Calculated surface energy, band gap and ionisation energy of films with (11-20) faces

What follows are 15 films with (11-20) faces with their surface energy, band gap and ionisation energy. Every value comes from our own PBE calculations in VASP 6.6.1.

```json
[
  {"crystal": "Na3Li3Bi2(11-20)", "crystal structure": "P-6m2", "film": "13.0 Å", "surface energy (J/m²)": 0.30, "band gap (eV)": 0.19, "ionisation energy (eV)": 3.6},
  {"crystal": "SiPbC2(11-20)", "crystal structure": "P6_3mc", "film": "5.1 Å", "surface energy (J/m²)": 0.78, "band gap (eV)": 0.29, "ionisation energy (eV)": 4.5},
  {"crystal": "In4AsP2N(11-20)", "crystal structure": "R3m", "film": "6.1 Å", "surface energy (J/m²)": 0.49, "band gap (eV)": 0.54, "ionisation energy (eV)": 5.0},
  {"crystal": "AlGaSbAs(11-20)", "crystal structure": "R3m", "film": "8.4 Å", "surface energy (J/m²)": 0.50, "band gap (eV)": 0.88, "ionisation energy (eV)": 4.9},
  {"crystal": "SnPbSe2(11-20)", "crystal structure": "R-3m", "film": "8.7 Å", "surface energy (J/m²)": 0.20, "band gap (eV)": 0.88, "ionisation energy (eV)": 4.5},
  {"crystal": "In2AsP(11-20)", "crystal structure": "R3m", "film": "8.6 Å", "surface energy (J/m²)": 0.49, "band gap (eV)": 0.99, "ionisation energy (eV)": 5.1},
  {"crystal": "AlB2P3(11-20)", "crystal structure": "P3m1", "film": "3.4 Å", "surface energy (J/m²)": 0.62, "band gap (eV)": 1.53, "ionisation energy (eV)": 5.7},
  {"crystal": "HgCdSe2(11-20)", "crystal structure": "P3m1", "film": "4.4 Å", "surface energy (J/m²)": 0.13, "band gap (eV)": 1.71, "ionisation energy (eV)": 5.7},
  {"crystal": "Zn2TeSe(11-20)", "crystal structure": "R3m", "film": "6.3 Å", "surface energy (J/m²)": 0.26, "band gap (eV)": 1.73, "ionisation energy (eV)": 5.5},
  {"crystal": "Al2AsP(11-20)", "crystal structure": "P3m1", "film": "7.9 Å", "surface energy (J/m²)": 0.69, "band gap (eV)": 1.83, "ionisation energy (eV)": 5.7},
  {"crystal": "SnPbO2(11-20)", "crystal structure": "R3m", "film": "3.8 Å", "surface energy (J/m²)": -0.14, "band gap (eV)": 2.11, "ionisation energy (eV)": 4.6},
  {"crystal": "MgZnTe2(11-20)", "crystal structure": "P3m1", "film": "8.9 Å", "surface energy (J/m²)": 0.22, "band gap (eV)": 2.17, "ionisation energy (eV)": 5.6},
  {"crystal": "CsBiF6(11-20)", "crystal structure": "R-3", "film": "4.1 Å", "surface energy (J/m²)": 0.07, "band gap (eV)": 3.17, "ionisation energy (eV)": 9.4},
  {"crystal": "KCaCO3F(11-20)", "crystal structure": "P-6m2", "film": "5.2 Å", "surface energy (J/m²)": 0.40, "band gap (eV)": 3.84, "ionisation energy (eV)": 5.6},
  {"crystal": "CsMgCl3(11-20)", "crystal structure": "P6_3/mmc", "film": "14.9 Å", "surface energy (J/m²)": 0.14, "band gap (eV)": 4.69, "ionisation energy (eV)": 6.8}
]
```

There is a rough trend in the table: a higher ionisation energy mostly comes with a larger band gap. An exception to watch for is AlB2P3(11-20). Its ionisation energy of 5.7 eV is above the 4.6 eV of SnPbO2(11-20), and still its band gap (1.53 eV) is smaller than that of SnPbO2(11-20) (2.11 eV).

Although Zn2TeSe(11-20) and KCaCO3F(11-20) are close in ionisation energy (5.5 eV and 5.6 eV), they are well apart in band gap (1.73 eV and 3.84 eV). The band gap ranges from 0.19 eV for Na3Li3Bi2(11-20) up to 4.69 eV for CsMgCl3(11-20).